For 10 films that contain iron, the work function and maximum atomic spin moment were calculated with PBE, using SIESTA. The results are collected in the following table. Before these calculations, the structures had been relaxed with a different method, PBEsol.

| crystal | crystal structure | film | work function (eV) | max. spin moment of an atom (μB) |
|---|---|---|---|---|
| RbFe2As2(101) | I4/mmm | 7.2 Å | 3.49 | 2.4 |
| FeNi(110) | P4/mmm | 5.1 Å | 4.33 | 3.0 |
| GaFe3(111) | Cu3Au type | 8.3 Å | 4.59 | 2.5 |
| RbFe2Bi2(101) | I4/mmm | 10.5 Å | 2.59 | 2.7 |
| MnFeCo2(010) | Imm2 | 8.0 Å | 4.45 | 3.5 |
| Fe3Co2Ni(100) | Cmmm | 7.6 Å | 4.43 | 3.0 |
| CrFeTe2(10-10) | P-3m1 | 13.9 Å | 4.36 | 3.3 |
| AlFe(110) | CsCl type | 6.0 Å | 4.54 | 2.0 |
| Fe2CoNi(110) | P4/mmm | 8.1 Å | 4.56 | 3.0 |
| FePd3(111) | Cu3Au type | 8.8 Å | 4.87 | 3.4 |

- The work function and the maximum atomic spin moment did not show any clear connection here.
- Among the crystals of the table, FePd3(111) had the largest work function, at 4.87 eV, and RbFe2Bi2(101) the smallest, at 2.59 eV.
- Although AlFe(110) and Fe2CoNi(110) hardly differed in work function (4.54 eV against 4.56 eV), they differed clearly in maximum atomic spin moment, which was 2.0 μB for AlFe(110) and 3.0 μB for Fe2CoNi(110).